Using r2SCAN in VASP, maximum atomic spin moment and gap between filled and empty levels were calculated for 9 point defects in crystals that contain zinc, and the table gives the results. All structures come from an earlier relaxation with PBEsol, a different method.

```
crystal,crystal structure,defect,max. spin moment of an atom (μB),gap between filled and empty levels (eV)
ZnO,I4/mmm,"Zn vacancy, −0.8% biaxial strain in the (001) plane, cell of 31 atoms",0.128,0.00
MgZnTe2,P-4m2,"Ga-doped, cell of 32 atoms",0.226,0.00
InGaZnO4,R3m,"Zn vacancy, cell of 27 atoms",0.447,0.13
MgZnO2,R-3m,"N-doped, +2.4% biaxial strain in the (0001) plane, cell of 28 atoms",0.456,0.62
Mg3Zn3Se5O,R3,"Zn vacancy (site 1 of 3), cell of 23 atoms",0.336,0.00
Sc2ZnSnO6,R3,16.7% N,0.557,1.15
CaMgZnO3,P3m1,"Zn vacancy, cell of 23 atoms",0.406,0.11
Mg6ZnO7,C2/m,"Mg vacancy (site 3 of 3), cell of 41 atoms",0.296,0.02
MgZn3O4,Amm2,"Zn vacancy (site 1 of 2), cell of 31 atoms",0.337,0.00
```

On the whole, the crystals with a larger maximum atomic spin moment are also those with a larger gap between filled and empty levels, with some exceptions. The Zn vacancy in MgZn3O4 runs against this: its maximum atomic spin moment is larger than that of the Mg vacancy in Mg6ZnO7 (0.337 μB against 0.296 μB), yet its gap between filled and empty levels, 0.00 eV, is smaller than the 0.02 eV of the Mg vacancy in Mg6ZnO7.